The following table contains calculated values of the Poisson's ratio, elastic constant C12, formation energy and Young's modulus for 10 crystals of space group I4/m. The calculations were carried out in MACE with MACE-MPA-0.

\begin{tabular}{lrrrr}
\hline
crystal & Poisson's ratio & C12 (GPa) & formation energy (eV/atom) & Young's modulus (GPa) \\
\hline
Na4RhO4 & 0.290 & 18 & -1.31 & 51.5 \\
ZnCd4O5 & 0.339 & 101 & -1.19 & 124.6 \\
Ag4Mo & 0.340 & 76 & 0.50 & 96.8 \\
Ba2NbSnO6 & 0.174 & 43 & -2.60 & 166.1 \\
Ba4SrO5 & 0.265 & 41 & -2.63 & 93.1 \\
Pd4Mo & 0.321 & 133 & -0.09 & 208.2 \\
Fe4Ni & 0.318 & 104 & 0.03 & 200.1 \\
ZrHf4N5 & 0.299 & 185 & -1.81 & 332.4 \\
ScHf4N5 & 0.266 & 171 & -1.89 & 381.0 \\
Sr2TiOsS6 & 0.343 & 59 & -1.11 & 73.3 \\
\hline
\end{tabular}

As a rule, the crystals with the higher Young's modulus are also those with the higher elastic constant C12. An exception is found in Ba2NbSnO6 and Ag4Mo: Ba2NbSnO6 has the higher Young's modulus of the two (166.1 GPa against 96.8 GPa), yet its elastic constant C12 is lower than that of Ag4Mo (43 GPa against 76 GPa). The mean elastic constant C12 is 51 GPa among the 4 crystals that contain oxygen and 121 GPa among those that do not.